The 9 crystals of space group P6_3mc that contain oxygen in the table below are compared by their volumes per atom, which were computed with VASP 6.6.1 at the PBE+U level. The column for mean atomic mass follows from the formula alone and is therefore not a calculated result.

<table>
<tr><th>crystal</th><th>mean atomic mass (u)</th><th>volume per atom (Å³)</th></tr>
<tr><td>FeHg3OF6</td><td>71.6</td><td>15.2</td></tr>
<tr><td>Ba3Fe2TeO9</td><td>53.0</td><td>14.1</td></tr>
<tr><td>Eu4Br6O</td><td>100.3</td><td>29.8</td></tr>
<tr><td>K6NiO4</td><td>32.5</td><td>19.3</td></tr>
<tr><td>Li2Ti3VO8</td><td>24.0</td><td>10.7</td></tr>
<tr><td>CsFeTe2O6</td><td>54.0</td><td>19.2</td></tr>
<tr><td>Cs3Rb3CoO4</td><td>70.7</td><td>25.2</td></tr>
<tr><td>MgV3HgO8</td><td>38.9</td><td>12.2</td></tr>
<tr><td>ScMn4O8</td><td>30.2</td><td>11.4</td></tr>
</table>

Of all the crystals in the table, Eu4Br6O has the largest volume per atom at 29.8 Å³, while Li2Ti3VO8 has the smallest volume per atom at 10.7 Å³. In most cases, the crystals with a larger volume per atom are also the ones whose mean atomic mass is higher, so the two properties tend to rise together. When K6NiO4 and FeHg3OF6 are compared, the tendency is reversed: K6NiO4 has the larger volume per atom, 19.3 Å³ against 15.2 Å³, yet its mean atomic mass is lower, 32.5 u against 71.6 u.